Distance to the site's neighbours, change in volume per atom and substitution energy of point defects in crystals that contain indium

This table records the calculated distance to the site's neighbours, change in volume per atom and substitution energy for 7 point defects in crystals that contain indium. All calculations were done with PBEsol in VASP.

| crystal | crystal structure | defect | mean distance to neighbours (Å) | change in volume (%) | substitution energy (eV) |
|---|---|---|---|---|---|
| Sc3InN4 | I4/mmm | Hg-doped, cell of 32 atoms | 2.3591 | 0.596 | 2.94 |
| InP | zinc blende | Na-doped, cell of 32 atoms | 2.6885 | 0.711 | 2.28 |
| GaIn2N3 | P3m1 | Zn-doped, cell of 36 atoms | 2.1031 | −0.042 | 2.05 |
| Al3In2AsP4 | R3m | Ge-doped, cell of 40 atoms | 2.3794 | −1.216 | 1.02 |
| Mg4InSb | R-3m | Ge-doped, cell of 24 atoms | 2.8397 | −2.565 | 0.13 |
| AlIn4Sb4As | R3m | Mg-doped, cell of 30 atoms | 2.7656 | −0.507 | 0.10 |
| Ga2In3N5 | Cm | Al-doped, cell of 30 atoms | 1.9175 | −2.590 | −2.89 |

The substitution energy and the change in volume per atom mostly rose together: crystals with a higher substitution energy generally showed a larger change in volume per atom. The tendency did not hold for Hg-doped Sc3InN4 and Na-doped InP. Although the substitution energy of Hg-doped Sc3InN4 was higher (2.94 eV, compared with 2.28 eV), its change in volume per atom came out smaller (0.596 %, compared with 0.711 %). In this set, the change in volume per atom was largest for Na-doped InP, with 0.711 %, and smallest for Al-doped Ga2In3N5, with −2.590 %.